# Crystals that contain oxygen: minimum direct gaps

Here are 16 crystals that contain oxygen with their minimum direct gaps. The values come from PBE calculations run in CP2K. The geometries used here were relaxed with PBEsol first. Mean atomic mass is listed for reference. It follows from the formula.

```
crystal     structure  minimum direct gap (eV)  mean atomic mass (u)
BaCaTi2O6        Imm2                     2.29                    37
LaScCdO4         I4mm                     1.75                    51
CsNb2BiO7      P4/mmm                     2.04                    58
BaZrP2O8        P-3m1                     4.16                    35
Zr3TiO8         P-4m2                     2.34                    37
ScTaO4          I-4m2                     3.17                    48
NbSn2BiO6        Pmm2                     1.76                    64
La3AlO6          P3m1                     2.87                    54
SrCa2Ti3O9       Amm2                     2.33                    30
NaSr2IO6        Fm-3m                     2.35                    42
GeSnO4         I4_1md                     0.96                    43
Zr2HfGeO8         I-4                     4.32                    47
Zr7Pb2O16         R-3                     3.55                    52
BaSr2O3         P-3m1                     2.65                    60
ZrTi3O8         P-4m2                     2.25                    30
BaSrPdO3         Imm2                     0.69                    63
```

Sorting by mean atomic mass tells little about minimum direct gap. The two look unrelated in this set. A similar mean atomic mass doesn't mean a similar minimum direct gap. LaScCdO4 has 51 u and Zr7Pb2O16 has 52 u, but their minimum direct gap comes out at 1.75 eV and 3.55 eV. Averaged over the 5 crystals that contain zirconium, the minimum direct gap is 3.32 eV. For the rest it is 2.08 eV.